### Mean nearest-neighbour distance and minimum direct gap across sheets that contain indium

What the table holds is the mean nearest-neighbour distance and minimum direct gap of 6 sheets that contain indium, and every value comes from a PBE+D3 calculation run in SIESTA.

```
crystal             form  mean nearest-neighbour distance (Å)  minimum direct gap (eV)
GaInS2      single layer                                2.471                    2.038
Ga2In2Se3S  single layer                                2.558                    1.716
In2S3       single layer                                2.609                    1.230
GaInTe2     single layer                                2.719                    1.356
InAgI4          2 layers                                2.971                    0.676
InBi2SbTe6  single layer                                3.053                    0.910
```

Most of the time, the crystal with the larger minimum direct gap is the one with the smaller mean nearest-neighbour distance. One exception is GaInTe2 against In2S3: GaInTe2 has the larger minimum direct gap (1.356 eV against 1.230 eV), yet its mean nearest-neighbour distance is larger, 2.719 Å against 2.609 Å. Of all the crystals here, InBi2SbTe6 gives the largest mean nearest-neighbour distance, 3.053 Å, and GaInS2 the smallest mean nearest-neighbour distance, 2.471 Å.